### Results for crystals that contain palladium: densities of states near the Fermi level

Calculations with r2SCAN, performed in VASP 6.6.1, provide the densities of states near the Fermi level of the 10 crystals that contain palladium tabulated below. Structural relaxation had been performed separately, with PBE, before the values reported here were computed. The mean atomic mass is obtained from the formula of each compound and is therefore not an outcome of the calculations.

```
crystal	DOS within 0.2 eV of the Fermi level (states/eV per atom)	mean atomic mass (u)
PdSn4 (Ccce)	0.317	116.3
TiPdGe (P-62m)	0.446	75.6
Mn2Fe2Ni3Pd (Pmmm)	0.527	63.0
CoNiPd (P3m1)	1.066	74.7
Ti6PdPt (P4/mmm)	1.507	73.6
NiPdSi4 (R-3m)	0.318	46.2
LaPd5 (P6/mmm)	0.831	111.8
NiPd2IrGe2 (P-4m2)	0.353	101.5
AgAu2Pd (P-6m2)	0.373	152.1
Fe3Pd3Pt2 (P-4m2)	0.700	109.6
```

Of all crystals listed, Ti6PdPt shows the highest density of states near the Fermi level (1.507 states/eV per atom). At the other end of the range stands PdSn4, with 0.317 states/eV per atom. Within this set, the density of states near the Fermi level shows no evident dependence on the mean atomic mass.